### Computed density and mean nearest-neighbour distance for crystals that contain niobium

I calculated the density and mean nearest-neighbour distance of 10 crystals that contain niobium with PET-OMAD-S in UPET and list the results in the table below. The column of mean atomic masses reflects only the composition given by each formula, not the calculations.

| crystal | structure | mean atomic mass (u) | density (g/cm³) | mean nearest-neighbour distance (Å) |
|---|---|---|---|---|
| LiNbO3 | Cmcm | 29.6 | 3.558 | 1.896 |
| NbO2 | C2/m | 41.6 | 5.205 | 1.928 |
| Nb2SbPS2 | Cm | 67.1 | 5.977 | 2.484 |
| TaNbV2Si4 | Pmmm | 61.0 | 7.179 | 2.500 |
| Nb3Co3Si2GeSn | Pm | 70.3 | 7.694 | 2.372 |
| Nb2Mo2CN3 | P3m1 | 54.0 | 8.629 | 2.164 |
| TaNbP2 | P4/mmm | 84.0 | 8.797 | 2.511 |
| Nb6WAs5C2 | P3m1 | 81.4 | 8.953 | 2.456 |
| Nb6AuPt | Pm-3 | 118.7 | 11.523 | 2.634 |
| Hf3NbN4 | Cmmm | 85.6 | 12.723 | 2.223 |

- The mean nearest-neighbour distance ranges from 1.896 Å for LiNbO3 to 2.634 Å for Nb6AuPt.
- As a rule, though not without exceptions, the crystals with a higher mean atomic mass are also those whose mean nearest-neighbour distance is larger.
- An exception is found for Hf3NbN4 and TaNbV2Si4: the mean atomic mass of Hf3NbN4 is higher (85.6 u against 61.0 u), yet its mean nearest-neighbour distance is smaller (2.223 Å against 2.500 Å).